Calculated volume per atom and density of states near the Fermi level of crystals of four elements

The table below contains 14 crystals of four elements, together with their volume per atom and density of states near the Fermi level as calculated in VASP 6.6.1 with rev-vdW-DF2.

| crystal | structure | volume per atom (Å³) | DOS within 0.2 eV of the Fermi level (states/eV per atom) |
|---|---|---|---|
| InB2AsN2 | P3m1 | 10.91 | 0.13 |
| ZrSi2SnC2 | P3m1 | 15.13 | 0.34 |
| ZrSi3Ge2C2 | R3m | 15.18 | 0.40 |
| InCdH2N | P-6m2 | 15.85 | 0.33 |
| Ni2SBr2O | Pmm2 | 18.49 | 0.48 |
| TiReSe2S2 | P3m1 | 19.56 | 0.78 |
| TaReTeS3 | P3m1 | 19.57 | 0.70 |
| FePdAsCl | Pmm2 | 19.82 | 0.86 |
| PtMoTeSe3 | P3m1 | 22.20 | 0.58 |
| TiVSnSe6 | P3m1 | 22.63 | 0.40 |
| TiPtTe2Se2 | Cm | 23.77 | 0.26 |
| TiCdNiTe4 | R3m | 24.70 | 0.77 |
| AuSn2SbTe5 | P3m1 | 29.92 | 0.61 |
| ScGe2BiTe5 | R3m | 30.30 | 0.14 |

Knowing the volume per atom of a crystal in this table gives no clear indication of its density of states near the Fermi level. The density of states near the Fermi level ranges from 0.13 states/eV per atom for InB2AsN2 to 0.86 states/eV per atom for FePdAsCl.